# Crystals of space group R-3m: calculated Debye temperature, bulk modulus and density

This table collects MACE-MPA-0 results for the Debye temperature, bulk modulus and density of 8 crystals of space group R-3m. I performed the calculations with MACE.

```json
[
  {"crystal": "TaNbCo4", "elastic Debye temperature (K)": 375.6, "bulk modulus (GPa)": 238.75, "density (g/cm³)": 11.048},
  {"crystal": "Zr2Ta3C5", "elastic Debye temperature (K)": 627.5, "bulk modulus (GPa)": 327.91, "density (g/cm³)": 10.976},
  {"crystal": "YZrN2", "elastic Debye temperature (K)": 632.6, "bulk modulus (GPa)": 197.99, "density (g/cm³)": 6.474},
  {"crystal": "CaLi4HgSn2", "elastic Debye temperature (K)": 228.9, "bulk modulus (GPa)": 27.70, "density (g/cm³)": 5.004},
  {"crystal": "EuZnS2", "elastic Debye temperature (K)": 201.4, "bulk modulus (GPa)": 64.75, "density (g/cm³)": 5.577},
  {"crystal": "Mn2GaCo4Si", "elastic Debye temperature (K)": 521.1, "bulk modulus (GPa)": 185.91, "density (g/cm³)": 8.065},
  {"crystal": "CaPbSe2", "elastic Debye temperature (K)": 227.2, "bulk modulus (GPa)": 44.29, "density (g/cm³)": 5.898},
  {"crystal": "KAsO2", "elastic Debye temperature (K)": 448.6, "bulk modulus (GPa)": 79.50, "density (g/cm³)": 4.125}
]
```

Crystals with a higher density tend to have a higher bulk modulus as well. An exception: CaPbSe2 has a higher density than KAsO2 (5.898 g/cm³ against 4.125 g/cm³), yet its bulk modulus of 44.29 GPa is lower than the 79.50 GPa of KAsO2. In terms of bulk modulus, Zr2Ta3C5 (327.91 GPa) and CaLi4HgSn2 (27.70 GPa) mark the two ends of the set.